I ran MACE-MPA-0 calculations in MACE for 10 crystals of space group P6_3/mmc that contain oxygen, and the table collects the resulting volume per atom, density and formation energy. The mean atomic mass is listed for reference. It is fixed by the formula rather than computed.

```
crystal     volume per atom (Å³)  density (g/cm³)  mean atomic mass (u)  formation energy (eV/atom)
SrO                         21.1              4.1                    52                      -2.812
NaYO2                       17.4              3.4                    36                      -2.732
Ba3Ta2PbO9                  17.3              7.2                    75                      -2.847
SiO2                        17.3              1.9                    20                      -2.970
YCuO2                       15.9              4.8                    46                      -2.507
Ba3NaRu2O9                  15.1              5.7                    52                      -1.996
Na2O                        13.9              2.5                    21                      -1.142
Zn2In2O5                    13.5              6.0                    49                      -1.587
NaLiO                       11.0              2.3                    15                      -1.544
LiAlO2                      10.1              2.7                    16                      -2.619
```

The highest formation energy in the table belongs to Na2O (-1.142 eV/atom), and the lowest to SiO2 (-2.970 eV/atom). In most cases, a crystal whose formation energy is higher has a volume per atom that is smaller. Na2O and LiAlO2 are a case where the trend breaks. Although Na2O has the higher formation energy, at -1.142 eV/atom versus -2.619 eV/atom, its volume per atom is larger, at 13.9 Å³ versus 10.1 Å³. The 4 crystals that contain sodium have a mean formation energy of -1.853 eV/atom, while the rest average -2.557 eV/atom.